Calculated values of the effective hole mass and effective electron mass follow for 10 crystals that contain indium. The method is PBE, and the program is CP2K. Before these calculations, the structures were relaxed with PBEsol. The mean atomic mass is not a calculated result. It follows from the formula.

| crystal | hole mass (mₑ) | electron mass (mₑ) | mean atomic mass (u) |
|---|---|---|---|
| SrAlInO4 (R3m) | 6.45 | 0.31 | 41.9 |
| Sc5Al2InN8 (I-4m2) | 2.29 | 0.36 | 31.6 |
| YAlGaInO6 (R3) | 1.88 | 0.33 | 39.6 |
| Y2Al3GaIn2O12 (R3) | 1.74 | 0.35 | 37.5 |
| Y3Ga3In2N8 (Cm) | 1.46 | 0.16 | 51.1 |
| AlGa3In2N6 (P1) | 0.41 | 0.15 | 45.8 |
| Sc3In2N5 (R-3m) | 0.41 | 0.61 | 43.5 |
| Al2GaInP4 (P3m1) | 0.34 | 0.16 | 45.3 |
| GaIn6P7 (R3m) | 0.14 | 0.07 | 69.7 |
| GaIn4AsP4 (Cm) | 0.11 | 0.04 | 72.8 |

In most cases, a crystal whose mean atomic mass is higher has a smaller effective electron mass. Compare Sc3In2N5 with YAlGaInO6: the mean atomic mass is 43.5 u and 39.6 u, so Sc3In2N5 has the higher mean atomic mass. The effective electron mass of Sc3In2N5 (0.61 mₑ) is nevertheless larger than that of YAlGaInO6 (0.33 mₑ). The 7 crystals that contain gallium have a mean effective electron mass of 0.18 mₑ. The others have a mean of 0.43 mₑ.